# Calculated mean nearest-neighbour distance and band gap of single layers that contain nitrogen

The following table reports calculated mean nearest-neighbour distance and band gap for 10 single layers that contain nitrogen, obtained with PBEsol in GPAW 26.7.0.

| crystal | mean nearest-neighbour distance (Å) | band gap (eV) |
|---|---|---|
| ZrSnN2Cl2 | 2.300 | 1.3 |
| Sn4BrN4Cl3 | 2.287 | 1.6 |
| Hf4BrN4Cl3 | 2.284 | 2.0 |
| LuNbBr2N2 | 2.283 | 0.8 |
| VSbN2Cl2 | 2.234 | 0.0 |
| VBrN | 2.151 | 0.0 |
| Ge2TeN2 | 2.115 | 0.0 |
| Al3P2N | 1.962 | 1.9 |
| Al4PN3 | 1.871 | 1.6 |
| B2PN | 1.567 | 1.7 |

Hf4BrN4Cl3 and LuNbBr2N2 have nearly the same mean nearest-neighbour distance (2.284 Å and 2.283 Å) but clearly different values of the band gap (2.0 eV and 0.8 eV). The band gap does not follow the mean nearest-neighbour distance in any clear way across the table. A mean band gap of 1.7 eV is found for the 3 crystals that contain phosphorus, and one of 0.8 eV for all others.